Calculated with MACE-MPA-0 in MACE, the minimum optical phonon frequency and density of 10 crystals that contain lead are collected in the table below.

```
crystal      structure  min. optical phonon at Γ (cm⁻¹)  density (g/cm³)
La2AgAu4Pb        R-3m                             27.1             11.9
Ba3PbS4          Pm-3m                           -119.4              4.8
BeAg2PbSe4         I-4                             39.8              6.0
CdSn2Pb3Te6       Amm2                            -37.8              7.2
ScPb2BiO6         Amm2                            -45.9              8.3
ZrPbSe3           P4mm                            -33.1              5.6
GePb4C3          P-43m                             63.7              8.8
LuNbPb2O6        Fm-3m                           -176.2              8.9
ZrHf2Pb3O9      P4/mmm                           -114.8              9.2
Ti3Co3Si2Pb      P-62m                             89.2              7.3
```

In these data, density and minimum optical phonon frequency do not appear to be related in any clear way. Averaged over the 3 crystals that contain oxygen, the minimum optical phonon frequency is -112.3 cm⁻¹. For the rest it is 4.2 cm⁻¹.

Imaginary phonon frequencies are listed as negative values in this table. Any such entry means the structure is unstable as given.